## Computed values for tungsten vacancies: maximum shift of a host atom, outward shift of the neighbours and defect formation energy

I calculated the maximum shift of a host atom, outward shift of the neighbours and defect formation energy of 10 tungsten vacancies with PBEsol, using VASP, and put the results in the table below.

| crystal | crystal structure | defect | max. shift of a host atom (Å) | mean outward shift of neighbours (Å) | defect formation energy (eV) |
|---|---|---|---|---|---|
| MnWO4 | P2/c | W vacancy, cell of 23 atoms | 0.34 | 0.3 | 6.1 |
| HfW2 | cubic Laves | W vacancy, cell of 23 atoms | 0.10 | -0.1 | 3.9 |
| Rb2WCl6 | Fm-3m | W vacancy, cell of 35 atoms | 0.53 | 0.5 | 2.9 |
| NiW | P4/mmm | W vacancy, cell of 31 atoms | 0.09 | 0.0 | 2.0 |
| WMoC2 | Pmm2 | W vacancy, cell of 31 atoms | 0.11 | 0.1 | 6.6 |
| NbW4 | I4/mmm | W vacancy (next to 8 W), cell of 24 atoms | 0.04 | 0.0 | 4.4 |
| W3MoSi8 | Cmmm | W vacancy (site 1 of 2), cell of 23 atoms | 0.06 | 0.0 | 3.7 |
| WMoC | P3m1 | W vacancy, cell of 26 atoms | 0.06 | -0.1 | 2.3 |
| HfWO4 | P4/mmm | W vacancy, cell of 23 atoms | 0.27 | 0.3 | -1.0 |
| CaWO4 | I4_1/a | W vacancy, cell of 23 atoms | 1.07 | 0.6 | 12.2 |

- The outward shift of the neighbours and the maximum shift of a host atom follow each other fairly well: a larger outward shift of the neighbours mostly means a larger maximum shift of a host atom, with some exceptions.
- It doesn't hold for every pair. For the W vacancy in NbW4 I get an outward shift of the neighbours of 0.0 Å and a maximum shift of a host atom of 0.04 Å, for the W vacancy in HfW2 an outward shift of the neighbours of -0.1 Å and a maximum shift of a host atom of 0.10 Å, so the W vacancy in NbW4 has the larger outward shift of the neighbours but its maximum shift of a host atom is smaller.
- Of all the entries, the W vacancy in CaWO4 comes out with the largest maximum shift of a host atom (1.07 Å), while the smallest maximum shift of a host atom belongs to the W vacancy in NbW4 (0.04 Å).

The defects are neutral, and their energies refer to atoms exchanged with the pure elements.